# Table of layer spacing and energy above the bulk for sheets that contain selenium

The table below lists 13 sheets that contain selenium with their layer spacing and energy above the bulk, all calculated with LDA in SIESTA 5.4.2.

```
crystal,form,layer spacing (Å),energy above the bulk (J/m²)
Y2Se3,3 layers,9.41,0.179
GaSe,4 layers,7.83,0.212
GaInSe2,3 layers,8.08,0.222
HfSeS,5 layers,5.84,0.281
FeBi2Se4,2 layers,12.49,0.282
Sn3Se5S,2 layers,5.77,0.293
ZrTeSe,2 layers,6.32,0.298
Sn2TeSeS2,2 layers,5.87,0.313
ZrHfSe4,2 layers,5.95,0.321
MoSeS,4 layers,6.18,0.341
HfTeSe,2 layers,6.06,0.342
PtSeS,2 layers,4.86,0.464
PbSeO3,2 layers,4.10,1.067
```

Crystals with a larger layer spacing mostly have a lower energy above the bulk, although this is a tendency rather than a strict rule. Not every pair follows this. Although MoSeS has a larger layer spacing than HfSeS (6.18 Å against 5.84 Å), its energy above the bulk is higher (0.341 J/m² against 0.281 J/m²). HfTeSe and Sn3Se5S form a further exception. The layer spacing of HfTeSe is larger (6.06 Å against 5.77 Å for Sn3Se5S), while the energy above the bulk of HfTeSe is higher, with 0.342 J/m² against 0.293 J/m². For the energy above the bulk, the two extremes are PbSeO3, at 1.067 J/m², and Y2Se3, at 0.179 J/m².